**Films with (100) faces that contain oxygen, with electron affinity, surface energy and ionisation energy**

Given below are electron affinity, surface energy and ionisation energy of 9 films with (100) faces that contain oxygen, as calculated with PBE using Quantum ESPRESSO 7.5.

<table>
<tr><th>crystal</th><th>crystal structure</th><th>film</th><th>electron affinity (eV)</th><th>surface energy (J/m²)</th><th>ionisation energy (eV)</th></tr>
<tr><td>CsClO3(100)</td><td>Pmn2_1</td><td>9.8 Å</td><td>1.105</td><td>0.12</td><td>6.226</td></tr>
<tr><td>Na2Ag2TeO(100)</td><td>Cmm2</td><td>8.2 Å</td><td>2.212</td><td>0.10</td><td>3.719</td></tr>
<tr><td>YTaO4(100)</td><td>I-4m2</td><td>4.0 Å</td><td>2.599</td><td>0.55</td><td>6.997</td></tr>
<tr><td>PbSbBrO2(100)</td><td>I4mm</td><td>3.9 Å</td><td>3.078</td><td>0.23</td><td>5.658</td></tr>
<tr><td>Na2BiSbO4(100)</td><td>C2</td><td>8.8 Å</td><td>3.747</td><td>0.40</td><td>5.567</td></tr>
<tr><td>SiGeN2O(100)</td><td>P2_1</td><td>9.7 Å</td><td>3.958</td><td>1.60</td><td>6.736</td></tr>
<tr><td>ZrTiO4(100)</td><td>C2/m</td><td>15.4 Å</td><td>4.064</td><td>1.05</td><td>6.003</td></tr>
<tr><td>LuInO3(100)</td><td>C2/m</td><td>11.7 Å</td><td>4.160</td><td>0.97</td><td>6.260</td></tr>
<tr><td>TaInS2O2(100)</td><td>Cmmm</td><td>13.5 Å</td><td>7.013</td><td>0.74</td><td>7.098</td></tr>
</table>

Where the surface energy is higher, the electron affinity is usually larger as well. Compare SiGeN2O(100) (surface energy 1.60 J/m², electron affinity 3.958 eV) with TaInS2O2(100) (surface energy 0.74 J/m², electron affinity 7.013 eV). SiGeN2O(100) has the higher surface energy, yet the smaller electron affinity. SiGeN2O(100) has the highest surface energy in the table, at 1.60 J/m². Na2Ag2TeO(100) has the lowest, at 0.10 J/m².